# Table: gap between filled and empty levels and maximum atomic spin moment, point defects in crystals that contain oxygen

Below are 7 point defects in crystals that contain oxygen with their gap between filled and empty levels and maximum atomic spin moment. All values were calculated in the unnamed code at the HSE06+D3(BJ) level. All crystal structures had first been relaxed with r2SCAN.

| crystal | crystal structure | defect | gap between filled and empty levels (eV) | max. spin moment of an atom (μB) |
|---|---|---|---|---|
| Sr2ZnMoO6 | I4/m | Ta-doped, cell of 40 atoms | 0.0 | 0.134 |
| Zn3TeO6 | R3 | Zn vacancy (site 3 of 3), cell of 39 atoms | 0.1 | 0.195 |
| ZrHf3O8 | P2/m | Cl-doped, cell of 24 atoms | 0.8 | 0.178 |
| NaTi2BiO6 | R3 | Bi vacancy, cell of 39 atoms | 1.1 | 0.216 |
| AlHO2 | Pa-3 | P-doped, cell of 32 atoms | 2.2 | 0.185 |
| LuScSi2O7 | C2 | Si vacancy, cell of 32 atoms | 2.3 | 0.857 |
| Na2SO4 | Fddd | N-doped, cell of 28 atoms | 2.8 | 0.462 |

N-doped Na2SO4 has the largest gap between filled and empty levels, at 2.8 eV. Ta-doped Sr2ZnMoO6 has the smallest, at 0.0 eV. Most crystals with a larger gap between filled and empty levels have a larger maximum atomic spin moment too, but the trend is not strict. The trend fails for Cl-doped ZrHf3O8 and the Zn vacancy in Zn3TeO6. Although the gap between filled and empty levels of Cl-doped ZrHf3O8 is larger (0.8 eV, against 0.1 eV), its maximum atomic spin moment is smaller, at 0.178 μB against 0.195 μB.